**Crystals of the CsCl type compared by Fermi velocity and density of states near the Fermi level**

For 14 crystals of the CsCl type, the Fermi velocity and density of states near the Fermi level were calculated with Elk at the PBEsol level and are given in the table. Structural relaxation had been carried out beforehand with PBE. The mean atomic mass depends only on the formula and is therefore not a calculated result.

```
crystal,mean atomic mass (u),mean Fermi velocity (×10⁵ m/s),DOS within 0.2 eV of the Fermi level (states/eV per atom)
CoSi,43.5,2.491,0.88
FeNi,57.3,2.599,1.65
GaCo,64.3,2.647,0.64
TiAl,37.4,2.696,1.21
MnNi,56.8,3.548,0.77
MnRh,78.9,3.853,0.81
NiB,34.8,5.815,0.46
PtGe,133.9,7.601,0.50
LiIn,60.9,12.219,0.31
ZnCu,64.5,12.747,0.25
LiPb,107.1,13.571,0.36
BSb,66.3,13.628,0.48
ZnAg,86.6,13.893,0.25
ZnAu,131.2,14.435,0.25
```

For most crystals in the table, a higher density of states near the Fermi level corresponds to a lower Fermi velocity. The trend is broken by BSb and LiIn. With 0.48 states/eV per atom, BSb has a higher density of states near the Fermi level than LiIn with 0.31 states/eV per atom, but the Fermi velocity of BSb (13.628 ×10⁵ m/s) is higher than that of LiIn (12.219 ×10⁵ m/s). The mean density of states near the Fermi level is 0.25 states/eV per atom for the 3 crystals that contain zinc and 0.73 states/eV per atom for all other crystals in the table.